For 9 crystals that contain thallium, the band gaps were calculated with LDA in VASP 6.6.1. The results are listed in the table below. Before these calculations, the structures had been relaxed with a different method, PBEsol. No calculation is involved in the mean atomic mass, which follows from the composition given by the formula.

```
crystal   structure  mean atomic mass (u)  band gap (eV)
ZnTlPt2      P4/mmm                 165.0          0.000
Tl2SnSe3        P-1                 127.4          0.511
TlAsCl4        Cmmm                  70.2          0.900
TlCu2Te2     I4/mmm                 117.3          0.000
Tl2PbSe3       C2/m                 142.1          0.000
BaTlSiH        P3m1                  92.7          0.186
BaTl2      P6_3/mmc                 182.0          0.000
TaTlO3         Pbcm                  86.7          2.954
VTlO3          Pbcm                  60.7          2.681
```

There is a general tendency for the band gap to be smaller where the mean atomic mass is higher. Compare Tl2SnSe3 (mean atomic mass 127.4 u, band gap 0.511 eV) with TlCu2Te2 (mean atomic mass 117.3 u, band gap 0.000 eV). The mean atomic mass is higher for Tl2SnSe3, but the band gap is larger, contrary to the tendency.